Crystals that contain aluminium: effective hole mass and effective electron mass

The effective hole mass and effective electron mass below were calculated for 9 crystals that contain aluminium with GLLB-SC, using GPAW 26.7.0. The geometries come from an earlier relaxation with r2SCAN. Unlike the other columns, mean atomic mass is taken from the formula rather than calculated.

| crystal | structure | mean atomic mass (u) | hole mass (mₑ) | electron mass (mₑ) |
|---|---|---|---|---|
| ScAlN2 | Pca2_1 | 24.99 | 0.8 | 0.788 |
| AlBN2 | Pca2_1 | 16.45 | 0.7 | 0.574 |
| ScAl3N4 | Cm | 22.74 | 2.9 | 0.341 |
| ZnAlGaS4 | I-4 | 41.48 | 0.6 | 0.292 |
| Al2GaN3 | C222 | 27.62 | 0.7 | 0.286 |
| Al2CdTe4 | I-4 | 96.68 | 0.4 | 0.208 |
| Al2InAs2P | I-4m2 | 58.27 | 0.3 | 0.153 |
| InAlSb2 | P3m1 | 96.33 | 0.1 | 0.064 |
| GaAlSb2 | R3m | 85.06 | 0.1 | 0.046 |

For the 4 crystals that contain nitrogen, the mean effective hole mass comes to 1.3 mₑ. The remaining crystals give 0.3 mₑ. By and large, the crystals with the larger effective electron mass are also those with the larger effective hole mass. Against this tendency, the effective electron mass of ScAlN2 exceeds that of ScAl3N4 (0.788 mₑ against 0.341 mₑ), while its effective hole mass is smaller: 0.8 mₑ against 2.9 mₑ.